## Minimum optical phonon frequency and Young's modulus across crystals that contain aluminium

What we had here were 8 crystals that contain aluminium, and for each of them we calculated the minimum optical phonon frequency and Young's modulus with WC, using GPAW.

\begin{tabular}{lrrr}
\hline
crystal & structure & min. optical phonon at Γ (cm⁻¹) & Young's modulus (GPa) \\
\hline
GaAlSb2 & P-4m2 & 55.51 & 76 \\
LaAlGa & P-6m2 & 73.41 & 120 \\
Al2SbAs & P-4m2 & 73.54 & 85 \\
Al3AsP2 & P3m1 & 74.91 & 111 \\
Al3P2N & P3m1 & 87.27 & 123 \\
AlP & wurtzite & 99.18 & 113 \\
AlGaB2As4 & P-42m & 102.53 & 155 \\
AlB2AsP2 & I-4m2 & 143.29 & 214 \\
\hline
\end{tabular}

For minimum optical phonon frequency, the range ran from 55.51 cm⁻¹ for GaAlSb2 up to 143.29 cm⁻¹ for AlB2AsP2. As a tendency rather than a strict rule, the crystals with the higher Young's moduli also had the higher minimum optical phonon frequencies. An exception we marked was LaAlGa. Its Young's modulus of 120 GPa was higher than the 111 GPa of Al3AsP2, but its minimum optical phonon frequency of 73.41 cm⁻¹ came out lower than the 74.91 cm⁻¹ of Al3AsP2.